Data on crystals of two elements: Young's modulus, mean nearest-neighbour distance and elastic constant C33

Listed here are 7 crystals of two elements with their Young's modulus, mean nearest-neighbour distance and elastic constant C33. All values were calculated with SevenNet-l3i5 in SevenNet 0.13.0.

| crystal | structure | Young's modulus (GPa) | mean nearest-neighbour distance (Å) | C33 (GPa) |
|---|---|---|---|---|
| InAs | wurtzite | 56.3 | 2.674 | 81.31 |
| Si7Sn9 | P3m1 | 48.7 | 2.607 | 88.59 |
| SiSn | wurtzite | 67.5 | 2.633 | 98.25 |
| Si7Ge5 | P3m1 | 105.5 | 2.401 | 143.34 |
| Y2O3 | P-4m2 | 108.5 | 2.284 | 203.00 |
| HfO2 | P4_2/nmc | 134.9 | 2.063 | 264.31 |
| Ta8C5 | R-3m | 229.1 | 2.195 | 366.31 |

For mean nearest-neighbour distance, the extremes are InAs with 2.674 Å and HfO2 with 2.063 Å. Across the table, mean nearest-neighbour distance and elastic constant C33 tend to move in opposite directions: where the mean nearest-neighbour distance is larger, the elastic constant C33 is mostly lower. One case against the tendency: SiSn, with a larger mean nearest-neighbour distance than Si7Sn9 (2.633 Å against 2.607 Å), has an elastic constant C33 of 98.25 GPa, which is higher than the 88.59 GPa of Si7Sn9.